### Table of band gaps for a set of crystals of three elements

Calculations with optB88-vdW in Quantum ESPRESSO have now been completed for 8 crystals of three elements, and the table presents the resulting band gaps. Structural relaxation had been carried out in advance with PBE+D3(BJ), and the resulting geometries were used as given. The column for mean atomic mass requires no calculation, since it is determined by the formula.

\begin{tabular}{lrrr}
\hline
crystal & structure & band gap (eV) & mean atomic mass (u) \\
\hline
ReTeS & P6\_3mc & 0.0 & 115 \\
WTeS & P-3m1 & 0.2 & 114 \\
WSeS & P3m1 & 0.8 & 98 \\
W2SeS3 & P3m1 & 0.8 & 90 \\
SnSeS & P3m1 & 0.7 & 77 \\
CuSbS2 & Pnma & 0.7 & 62 \\
ZnCdCl4 & C2/m & 3.5 & 53 \\
AlBN2 & P3m1 & 0.0 & 16 \\
\hline
\end{tabular}

The data do not show any evident connection between the mean atomic mass and the band gap.